**Calculated bulk modulus and Debye temperature for a set of crystals of space group P6_3/mmc**

Below are 20 crystals of space group P6_3/mmc with their bulk modulus and Debye temperature. The values were calculated with PET-MAD-S 1.6, using UPET. The mean atomic masses are taken from the formulas and were not calculated.

| crystal | bulk modulus (GPa) | mean atomic mass (u) | elastic Debye temperature (K) |
|---|---|---|---|
| ScAl3C3 | 153.19 | 23.1 | 918.92 |
| LiBeAs | 54.32 | 30.3 | 443.25 |
| Ti2SiN | 168.25 | 34.5 | 676.72 |
| Nb3Al3C5 | 208.28 | 38.2 | 721.96 |
| NaCuSi | 44.53 | 38.2 | 284.13 |
| LiBeSb | 41.02 | 45.9 | 314.86 |
| InCuO2 | 134.04 | 52.6 | 336.79 |
| KBeSb | 32.71 | 56.6 | 295.32 |
| Nb2BP | 191.71 | 56.9 | 606.39 |
| Zr2RuN | 192.18 | 74.4 | 436.35 |
| HfNbN2 | 249.79 | 74.9 | 507.22 |
| NaPd2 | 84.68 | 78.6 | 281.01 |
| HfTiSi | 127.39 | 84.8 | 376.05 |
| BaIn2P2 | 51.69 | 85.8 | 271.03 |
| TaC | 242.62 | 96.5 | 418.36 |
| Hf4SiC3 | 183.63 | 97.3 | 445.40 |
| AlW3C2 | 244.13 | 100.4 | 431.19 |
| Ag | 83.73 | 107.9 | 222.95 |
| CuAu2Sn3 | 80.67 | 135.6 | 182.83 |
| BaAgBi | 37.25 | 151.4 | 185.11 |

Of the crystals in the table, HfNbN2 has the highest bulk modulus, 249.79 GPa, and KBeSb the lowest bulk modulus, 32.71 GPa. Crystals with a higher bulk modulus mostly have a higher Debye temperature as well, though not without exceptions. Compare AlW3C2 with ScAl3C3: bulk modulus 244.13 GPa against 153.19 GPa, Debye temperature 431.19 K against 918.92 K. The bulk modulus of AlW3C2 is higher, and still its Debye temperature is lower. Likewise, the bulk modulus of CuAu2Sn3 is higher than that of KBeSb (80.67 GPa and 32.71 GPa), yet its Debye temperature is lower, with 182.83 K for CuAu2Sn3 and 295.32 K for KBeSb. Averaged over the 3 crystals that contain beryllium, the bulk modulus is 42.68 GPa, against 145.75 GPa for the rest.